Computed band gap, volume per atom and density across crystals that contain hydrogen

Set: 9 crystals that contain hydrogen. Quantities: band gap, volume per atom and density. Source: TPSS calculations in VASP.

```
crystal  structure  band gap (eV)  volume per atom (Å³)  density (g/cm³)
TiH2      fluorite            0.0                   7.1            3.877
LiH      rock salt            3.4                   7.5            0.875
MoH       P4_2/mmc            0.0                   9.5            8.511
GeH       P4_2/mmc            0.0                  12.1            5.059
CaGaSiH       P3m1            0.4                  17.0            3.392
IrHS2          R3m            1.6                  17.1            6.238
BaSrH4      P4/mmm            1.2                  18.8            3.366
CaGaSnH       P3m1            0.2                  20.3            4.705
RbKH2       P4/mmm            3.3                  25.3            2.074
```

A higher density usually goes with a smaller band gap in this table. Not all pairs follow the trend. IrHS2 has a higher density than TiH2 (6.238 g/cm³ vs. 3.877 g/cm³). Its band gap is larger, though: 1.6 eV vs. 0.0 eV. The density spans from 0.875 g/cm³ for LiH to 8.511 g/cm³ for MoH.